## Calculated mean nearest-neighbour distance and ionisation energy for films with (110) faces

Below you will find 10 films with (110) faces with their mean nearest-neighbour distance and ionisation energy, all of them computed with LDA in Quantum ESPRESSO 7.5.

| crystal | crystal structure | film | mean nearest-neighbour distance (Å) | ionisation energy (eV) |
|---|---|---|---|---|
| NbBO4(110) | I4_1/amd | 6.5 Å | 1.5586 | 8.149 |
| SiO2(110) | rutile | 8.8 Å | 1.7214 | 7.990 |
| B5P3N2(110) | – | 8 Å, N at the surface | 1.7293 | 5.274 |
| TiO2(110) | P4_2/mnm | 6.4 Å | 1.8345 | 7.817 |
| MgO(110) | – | 8 Å, Mg at the surface | 1.9076 | 5.756 |
| YScAl2N4(110) | – | 8 Å, Y at the surface | 2.0414 | 2.162 |
| Sc2InN3(110) | I4/mmm | 6.7 Å | 2.1811 | 4.371 |
| CsKO(110) | half-Heusler | 11.7 Å | 2.6196 | 2.527 |
| AlSb(110) | zinc blende | 19.5 Å | 2.6348 | 5.020 |
| Pb2SeS(110) | P4/mmm | 6.0 Å | 2.6909 | 4.526 |

The ionisation energy and the mean nearest-neighbour distance mostly move in opposite directions here: when the ionisation energy is higher, the mean nearest-neighbour distance tends to be smaller. Compare AlSb(110) and YScAl2N4(110): the ionisation energy is higher for AlSb(110) (5.020 eV, against 2.162 eV), but the mean nearest-neighbour distance is larger (2.6348 Å, against 2.0414 Å).